### Density and band gap of crystals that contain oxygen

For 13 crystals that contain oxygen, the density and band gap were computed at the PBEsol level in the unnamed plane-wave code and are listed here.

```
crystal	density (g/cm³)	band gap (eV)
TiO2 (P4_2/mnm)	4.3	1.87
W3O (Pmm2)	16.7	0.00
Ti4Hg3PbO12 (Im-3)	8.7	1.65
Ta2NO (Imma)	15.2	0.00
SiO2 (P4_2/nmc)	2.9	5.03
CuRhO2 (R-3m)	7.2	0.71
BaTiB2O6 (R-3)	4.2	2.61
MgO2 (R-3m)	3.1	2.48
PbO2 (Pnma)	9.9	0.00
Ti4O3 (I4/mmm)	5.5	0.00
CuBiSeO (P4/nmm)	9.0	0.31
GaO (P4_2/mnm)	5.0	0.00
V2O5 (P2/m)	3.0	1.64
```

There was a general trend in the table for the band gap to be smaller when the density was higher. Comparing Ti4Hg3PbO12 with GaO gave an exception. Ti4Hg3PbO12 had a higher density, 8.7 g/cm³ against 5.0 g/cm³, and still a band gap that was larger, 1.65 eV against 0.00 eV. As a rule, PBEsol band gaps are smaller than measured ones.